Values: band gaps of 6 crystals that contain tantalum, obtained from N12 calculations run in VASP 6.6.1. The geometries come from an earlier relaxation with r2SCAN. Unlike the other columns, the mean atomic mass is fixed by the formula.

```
crystal            mean atomic mass (u)  band gap (eV)
Zr2TaGe2 (P4/mbm)                 101.7            0.0
Ta8Co (I4/mmm)                    167.4            0.0
Ta2N (P-31m)                      125.3            0.0
Ta2O5 (C2/c)                       63.1            3.2
TaNbIn2O8 (P2)                     52.6            3.4
TaInO4 (P2/c)                      60.0            3.7
```

The 3 crystals that contain oxygen average 3.4 eV in band gap, the others 0.0 eV. The band gap mostly falls as the mean atomic mass rises: a higher mean atomic mass tends to come with a smaller band gap. Compare TaInO4 and TaNbIn2O8: the mean atomic mass is 60.0 u against 52.6 u, so higher for TaInO4, but the band gap of TaInO4, 3.7 eV, is larger than the 3.4 eV of TaNbIn2O8.